## A table of volume per atom, density and formation energy for crystals that contain tantalum

Here we collect the volume per atom, density and formation energy of 7 crystals that contain tantalum. Every value was calculated with PBE, using GPAW 26.7.0.

| crystal | structure | volume per atom (Å³) | density (g/cm³) | formation energy (eV/atom) |
|---|---|---|---|---|
| TaWC2 | R-3m | 10.8 | 14.89 | -0.2302 |
| TiTa2Co8Ir | Cm | 12.3 | 12.10 | -0.2841 |
| Ti3Ta | Fm-3m | 17.4 | 7.73 | 0.0992 |
| Ta2NbVSi2 | P3m1 | 16.9 | 9.19 | 0.0208 |
| HfTi2TaN4 | P3m1 | 10.5 | 10.13 | -1.4556 |
| TaMo7 | P2/m | 16.0 | 11.04 | -0.0491 |
| ZrTa4WC6 | P3m1 | 11.3 | 13.06 | -0.5763 |

- On the whole, crystals with a larger volume per atom also have a higher formation energy, though not every pair follows this.
- Not every crystal fits, though. TiTa2Co8Ir has a larger volume per atom than TaWC2 (12.3 Å³ against 10.8 Å³), yet a lower formation energy (-0.2841 eV/atom against -0.2302 eV/atom).
- The volume per atom ranges from 10.5 Å³ for HfTi2TaN4 up to 17.4 Å³ for Ti3Ta.